For 8 crystals of space group P3m1, the table gives the elastic constant C11 and bulk modulus. These are calculated values, obtained with PET-MAD-S 1.6 in UPET 0.3.1.

```
crystal       C11 (GPa)  bulk modulus (GPa)
ZrTaNb2N4        487.41                 244
AlGaAg2Te4        59.48                  43
ScAlIn4As4N2     102.53                  73
YScGaN3          345.30                 187
Al2GaP2N         168.99                 100
Mg4TeSe3          67.57                  44
AlGa2In3AsN5     204.73                 131
TaVGe            223.57                 166
```

If we rank the crystals by elastic constant C11 and then by bulk modulus, the two rankings agree completely. The bulk modulus ranges from 43 GPa for AlGaAg2Te4 up to 244 GPa for ZrTaNb2N4.